# Films that contain gallium: calculated surface energy, mean nearest-neighbour distance and ionisation energy

The surface energy, mean nearest-neighbour distance and ionisation energy of 10 films that contain gallium have been calculated with PBE, using Quantum ESPRESSO. The results are collected in the following table.

```
crystal             crystal structure    film  surface energy (J/m²)  mean nearest-neighbour distance (Å)  ionisation energy (eV)
TaGaO4(010)                    Pmc2_1   5.0 Å                    0.3                               1.9599                   7.877
Ga5As3P2(11-20)                   R3m   8.0 Å                    0.6                               2.4134                   5.116
Al2GaInN4(100)                    I-4   9.2 Å                    2.4                               1.8852                   4.755
GaInAsP(010)                   Pmc2_1   7.2 Å                    0.5                               2.4981                   4.864
AlGa4P5(100)                     Imm2   3.9 Å                    0.6                               2.3038                   5.691
Ga4InAs2P3(11-20)                 R3m   4.0 Å                    0.4                               2.3690                   5.443
ScGaO3(100)                      C2/m   6.3 Å                    0.5                               1.8995                   6.623
Al2Ga3As3P2(11-20)                R3m   8.0 Å                    0.7                               2.4089                   5.232
GaCuO2(11-20)                P6_3/mmc   6.0 Å                    0.8                               1.8660                   4.929
GaInO3(100)                      C2/m  19.4 Å                    0.4                               1.9266                   6.633
```

The highest ionisation energy in the table is found for TaGaO4(010) (7.877 eV), the lowest for Al2GaInN4(100) (4.755 eV). Where the surface energy is higher, the ionisation energy is mostly lower. One exception is given by Al2Ga3As3P2(11-20), whose surface energy (0.7 J/m²) is higher than that of GaInAsP(010) (0.5 J/m²) while its ionisation energy (5.232 eV) is higher than that of GaInAsP(010) (4.864 eV).